## Calculated maximum zone-centre phonon frequency without LO shift, density and lattice parameter a of crystals with the Heusler structure that contain arsenic

The following table contains the maximum zone-centre phonon frequency without LO shift, density and lattice parameter a of 6 crystals with the Heusler structure that contain arsenic. All values are calculated, using MACE-MPA-0 in MACE 0.3.16.

```
crystal  max. phonon at Γ, no LO shift (cm⁻¹)  density (g/cm³)  a (Å)
ZnCo2As                                   208            8.814  5.794
Mg2AuAs                                   203            6.998  6.725
Ba2AuAs                                    98            6.879  8.081
Sr2AuAs                                   120            6.557  7.680
Ca2AuAs                                   167            6.074  7.275
CsNa2As                                   124            3.677  7.711
```

The highest maximum zone-centre phonon frequency without LO shift in the table belongs to ZnCo2As, at 208 cm⁻¹. The lowest belongs to Ba2AuAs, at 98 cm⁻¹. The maximum zone-centre phonon frequency without LO shift and the lattice parameter a tend to move in opposite directions: where the maximum zone-centre phonon frequency without LO shift is higher, the lattice parameter a is mostly smaller. CsNa2As and Sr2AuAs run against this tendency. CsNa2As has the higher maximum zone-centre phonon frequency without LO shift of the two (124 cm⁻¹ against 120 cm⁻¹), yet its lattice parameter a is larger (7.711 Å against 7.680 Å). For Mg2AuAs 203 cm⁻¹, Ca2AuAs 167 cm⁻¹, Sr2AuAs 120 cm⁻¹, Ba2AuAs 98 cm⁻¹, which differ only by one element taken down its group, the maximum zone-centre phonon frequency without LO shift falls from each member to the next.